Computed volume per atom and formation energy of crystals that contain magnesium

The following 7 crystals that contain magnesium were calculated with PBE in VASP 6.6.1. The table gives their volume per atom and formation energy. The mean atomic mass is not a calculated result but follows directly from the formula.

| crystal | mean atomic mass (u) | volume per atom (Å³) | formation energy (eV/atom) |
|---|---|---|---|
| LiMg6CrO8 (P4/mmm) | 20.80 | 9.42 | -2.52 |
| Mg2Co3GeO6 (P3m1) | 32.84 | 10.14 | -1.27 |
| MgZnGe2O4 (Cmmm) | 37.37 | 12.04 | -1.23 |
| TbMg4Al4Ni4 (I4/mmm) | 46.07 | 15.92 | -0.29 |
| Mg6ZnSn (P4/mmm) | 41.24 | 21.58 | -0.08 |
| Mg10Al3Sn (Cm) | 31.62 | 22.02 | -0.03 |
| Y2MgAu2Sn (P3m1) | 119.13 | 23.92 | -0.69 |

The largest and smallest values of volume per atom are found for Y2MgAu2Sn (23.92 Å³) and LiMg6CrO8 (9.42 Å³) respectively. As a rule, the formation energy rises as the volume per atom rises, although individual crystals deviate. One exception is Y2MgAu2Sn compared with Mg6ZnSn. Its volume per atom of 23.92 Å³ exceeds the 21.58 Å³ of Mg6ZnSn, while its formation energy of -0.69 eV/atom is lower than the -0.08 eV/atom of Mg6ZnSn. A mean volume per atom of 22.51 Å³ is found for the 3 crystals that contain tin. The other crystals average 11.88 Å³.